Table of density, minimum direct gap and volume per atom for crystals that contain silicon

The following table contains calculated values: the density, minimum direct gap and volume per atom of 15 crystals that contain silicon, obtained with AM05 in VASP. Of the quantities listed, only the mean atomic mass is obtained from the formula rather than from the calculations.

| crystal | density (g/cm³) | minimum direct gap (eV) | mean atomic mass (u) | volume per atom (Å³) |
|---|---|---|---|---|
| SiGe3 (P-6m2) | 4.6 | 0.3 | 61.5 | 22.30 |
| SiGe3 (P3m1) | 4.6 | 0.2 | 61.5 | 22.29 |
| SiGe2 (C2/m) | 4.4 | 1.0 | 57.8 | 22.05 |
| SiGe (Pmma) | 3.9 | 0.5 | 50.4 | 21.51 |
| HfSiO4 (F-43m) | 3.3 | 5.1 | 45.1 | 22.97 |
| Si5Ge3 (Cmm2) | 3.5 | 0.3 | 44.8 | 21.13 |
| SiGeSn2O8 (I-4) | 6.4 | 1.6 | 38.8 | 10.10 |
| SnSiO4 (Pnc2) | 5.9 | 2.5 | 35.1 | 9.81 |
| Ca2SiO4 (I4/mmm) | 3.9 | 5.1 | 24.6 | 10.57 |
| SiC (R3m) | 3.2 | 3.1 | 20.0 | 10.33 |
| SiO2 (rutile) | 4.2 | 5.4 | 20.0 | 7.87 |
| SiO2 (Pa-3) | 4.5 | 4.5 | 20.0 | 7.35 |
| SiO2 (C2/c) | 2.1 | 5.8 | 20.0 | 15.78 |
| SiO2 (P4_12_12) | 2.2 | 5.7 | 20.0 | 15.46 |
| SiO2 (P6_3/mmc) | 1.9 | 5.6 | 20.0 | 17.16 |

HfSiO4 shows the largest volume per atom in the table (22.97 Å³), while the smallest belongs to SiO2 (Pa-3) (7.35 Å³). As the mean atomic mass increases, the volume per atom mostly increases too. SiGeSn2O8 and SiO2 (P6_3/mmc) form an exception: with mean atomic mass values of 38.8 u and 20.0 u, the volume per atom of SiGeSn2O8 (10.10 Å³) is smaller than that of SiO2 (P6_3/mmc) (17.16 Å³). A further exception is found when SnSiO4 is compared with SiO2 (C2/c): SnSiO4 has the higher mean atomic mass (35.1 u against 20.0 u), yet its volume per atom is smaller than that of SiO2 (C2/c) (9.81 Å³ against 15.78 Å³). Averaged over the 9 crystals that contain oxygen, the volume per atom is 13.01 Å³. For the remaining crystals the mean is 19.93 Å³.